Listed below are 7 crystals that contain nickel with their maximum atomic spin moment, density of states near the Fermi level and formation energy, as computed with PBEsol in GPAW 26.7.0. Unlike the other columns, the mean atomic mass is obtained directly from the formula and not from the calculations.

```
crystal           max. spin moment of an atom (μB)  DOS within 0.2 eV of the Fermi level (states/eV per atom)  formation energy (eV/atom)  mean atomic mass (u)
FeNiP4 (P2/m)                                 0.58                                                        0.2                       -0.56                    40
Co2NiCu (I4/mmm)                              1.66                                                        1.2                        0.11                    60
Fe2Ni (Cmme)                                  2.35                                                        1.1                        0.02                    57
MnNiPdGe (F-43m)                              3.47                                                        0.6                       -0.20                    73
CoNi4AgSn2 (R3m)                              0.77                                                        1.0                        0.01                    80
FeNiO2 (P4/mmm)                               3.67                                                        1.0                       -0.67                    37
Fe2CoNiB2 (Cm)                                1.93                                                        0.9                       -0.31                    42
```

Of the crystals listed, FeNiO2 has the largest maximum atomic spin moment (3.67 μB) and FeNiP4 the smallest (0.58 μB). In this table the formation energy and the maximum atomic spin moment show no clear relation. The 3 crystals that contain cobalt have a mean maximum atomic spin moment of 1.45 μB, the others a mean of 2.52 μB.